Calculated shear modulus, transverse speed of sound and Poisson's ratio of crystals of space group Pmmn

Calculations with PBEsol in the unnamed plane-wave code gave the shear modulus, transverse speed of sound and Poisson's ratio of 9 crystals of space group Pmmn, which are listed here.

```
crystal,shear modulus (GPa),transverse speed of sound (km/s),Poisson's ratio
ScZrN2,179,5.49,0.2028
YScN2,139,5.13,0.2037
ScInN2,114,4.17,0.2538
CuIr,95,2.41,0.3294
ZrHfO4,70,2.90,0.3390
V2O5,31,3.00,0.2734
Ag2SiO3,30,2.17,0.3795
KV2O5,29,3.02,0.2246
Nb2Se5,6,1.09,0.4059
```

As a rule, though with exceptions, the crystals with a higher shear modulus also have a higher transverse speed of sound. CuIr and KV2O5 run against this tendency: CuIr has the higher shear modulus (95 GPa against 29 GPa), yet its transverse speed of sound is lower (2.41 km/s against 3.02 km/s).

Crystals that contain scandium, 3 in number, average a shear modulus of 144 GPa. The rest average 44 GPa. At 179 GPa, the shear modulus of ScZrN2 is the highest in the set. That of Nb2Se5, 6 GPa, is the lowest.